Calculations with GFN1-xTB, performed in tblite, provide the maximum zone-centre phonon frequency without LO shift and elastic constant C44 of 9 crystals that contain lead, which are shown in the table.

\begin{tabular}{lrrr}
\hline
crystal & structure & max. phonon at Γ, no LO shift (cm⁻¹) & C44 (GPa) \\
\hline
Si5PbN8 & R-3m & 735 & 153.5 \\
Si5PbC6 & P3m1 & 881 & 96.3 \\
Si2PbN4 & I-42d & 826 & 79.5 \\
Si6SnPb & P-42m & 426 & 33.2 \\
Si5Ge3PbC3 & P3m1 & 761 & 31.3 \\
Ge11Pb & P3m1 & 229 & 23.1 \\
ZnPb3Se4 & R-3m & 189 & 20.3 \\
Ge3Sn4Pb & P3m1 & 233 & 14.3 \\
CdPb4Se5 & I4/mmm & 171 & 11.7 \\
\hline
\end{tabular}

In this set, Si5PbC6 stands at the top in maximum zone-centre phonon frequency without LO shift, with 881 cm⁻¹, and CdPb4Se5 at the bottom, with 171 cm⁻¹. Crystals with a higher elastic constant C44 tend to have a higher maximum zone-centre phonon frequency without LO shift as well, although the relation is not strict. Not every pair follows this rule. With 153.5 GPa against 79.5 GPa, Si5PbN8 has a higher elastic constant C44 than Si2PbN4, but its maximum zone-centre phonon frequency without LO shift is lower: 735 cm⁻¹ compared with 826 cm⁻¹. If the table is divided into the 5 crystals that contain silicon and the others, the mean maximum zone-centre phonon frequency without LO shift of the two groups is 726 cm⁻¹ and 206 cm⁻¹ respectively.